# Minimum direct gap, electron affinity and ionisation energy in a set of films with (010) faces

For 6 films with (010) faces, the table gives the minimum direct gap, electron affinity and ionisation energy. These values come from calculations with vdW-DF-cx, carried out in SIESTA. The geometry of each crystal comes from an earlier relaxation with r2SCAN.

```json
[
  {"crystal": "GeSn2N4(010)", "crystal structure": "P2_1/m", "film": "6.6 Å", "minimum direct gap (eV)": 0.42, "electron affinity (eV)": 5.294, "ionisation energy (eV)": 5.72},
  {"crystal": "CuAgS(010)", "crystal structure": "Cmcm", "film": "6.7 Å", "minimum direct gap (eV)": 1.49, "electron affinity (eV)": 4.463, "ionisation energy (eV)": 5.16},
  {"crystal": "Al3InN4(010)", "crystal structure": "Cm", "film": "4.8 Å", "minimum direct gap (eV)": 1.12, "electron affinity (eV)": 4.070, "ionisation energy (eV)": 5.19},
  {"crystal": "GeSnSb2Te5(010)", "crystal structure": "Cm", "film": "6.2 Å", "minimum direct gap (eV)": 0.91, "electron affinity (eV)": 3.721, "ionisation energy (eV)": 4.58},
  {"crystal": "Sc4AlN5(010)", "crystal structure": "Immm", "film": "8.9 Å", "minimum direct gap (eV)": 0.35, "electron affinity (eV)": 3.240, "ionisation energy (eV)": 3.59},
  {"crystal": "Sc4AlGaN6(010)", "crystal structure": "C2/m", "film": "9.2 Å", "minimum direct gap (eV)": 1.19, "electron affinity (eV)": 2.077, "ionisation energy (eV)": 3.22}
]
```

The electron affinity and the ionisation energy tend to move together. A larger electron affinity usually comes with a higher ionisation energy, but not in every case. CuAgS(010) does not fit this tendency: its electron affinity is larger than that of Al3InN4(010) (4.463 eV against 4.070 eV), yet its ionisation energy is lower (5.16 eV against 5.19 eV). The mean ionisation energy is 4.00 eV for the 3 crystals that contain aluminium and 5.15 eV for all the others.